Point defects in crystals that contain boron compared by distance to the site's neighbours, change in volume per atom and density of states near the Fermi level

None of the values below were measured. The distance to the site's neighbours, change in volume per atom and density of states near the Fermi level of these 11 point defects in crystals that contain boron were calculated with PBEsol in the unnamed plane-wave code.

```
crystal,crystal structure,defect,mean distance to neighbours (Å),change in volume (%),DOS within 0.4 eV of the Fermi level (states/eV per atom)
AgBF5,P4/n,10% O,1.962,-2.1,0.27
ThRu2B2,Fddd,25% Fe,1.986,-3.7,0.41
NbB2,P6/mmm,12.5% Al,2.021,9.4,0.34
Ru2B3,P6_3/mmc,4.17% Ga,2.039,2.6,0.22
NbB,Cmcm,"Ga-doped, cell of 28 atoms",2.103,3.1,0.25
ThOs2B2,Fddd,12.5% Ir,2.137,0.0,0.39
FeCoB2,I-4m2,25% Cu,2.183,0.8,0.54
AlMoB,Cmcm,25% W,2.346,0.0,0.22
WB2,P6_3/mmc,"Ta-doped, cell of 48 atoms",2.350,0.3,0.26
Fe2B,I4/mcm,"Cu-doped, cell of 24 atoms",2.472,0.5,0.85
ThTiB4,Cmmm,"Hf-doped, cell of 24 atoms",2.825,-3.8,0.30
```

As for density of states near the Fermi level and change in volume per atom, the table gives no sign that one tracks the other.